Density, mean nearest-neighbour distance and minimum direct gap of crystals of space group R-3m that contain nitrogen

For 10 crystals of space group R-3m that contain nitrogen, the table gives density, mean nearest-neighbour distance and minimum direct gap. The values come from r2SCAN calculations run in VASP 6.6.1. The column of mean atomic mass is taken from the formulas alone.

| crystal | density (g/cm³) | mean atomic mass (u) | mean nearest-neighbour distance (Å) | minimum direct gap (eV) |
|---|---|---|---|---|
| Ca2NCl | 2.8 | 32 | 2.5690 | 2.7 |
| NaSbN2 | 5.8 | 43 | 2.2422 | 2.5 |
| LiNbN2 | 5.1 | 32 | 2.1402 | 1.6 |
| MgSiN2 | 4.0 | 20 | 1.9811 | 6.0 |
| MgHfN2 | 8.6 | 58 | 2.2134 | 2.8 |
| Ga4InN5 | 7.7 | 46 | 2.1427 | 1.5 |
| YIn3N4 | 7.7 | 61 | 2.3579 | 1.2 |
| Ba2NCl | 4.9 | 81 | 2.9227 | 1.3 |
| Sc3GaN4 | 4.9 | 33 | 2.2113 | 2.0 |
| Sr2NCl | 4.0 | 56 | 2.7461 | 2.2 |

The mean nearest-neighbour distance is largest for Ba2NCl and smallest for MgSiN2, at 2.9227 Å and 1.9811 Å respectively. On the whole, mean atomic mass follows mean nearest-neighbour distance: where the mean nearest-neighbour distance is larger, the mean atomic mass tends to be higher. Compare Ca2NCl with Ga4InN5. Ca2NCl has the larger mean nearest-neighbour distance, 2.5690 Å against 2.1427 Å, and still its mean atomic mass of 32 u is lower than the 46 u of Ga4InN5. Sr2NCl and YIn3N4 are another exception. Sr2NCl has the larger mean nearest-neighbour distance (2.7461 Å against 2.3579 Å), yet its mean atomic mass is lower, at 56 u compared with 61 u. Ca2NCl 2.5690 Å, Sr2NCl 2.7461 Å, Ba2NCl 2.9227 Å: one element steps down its group, and the mean nearest-neighbour distance goes up with each step.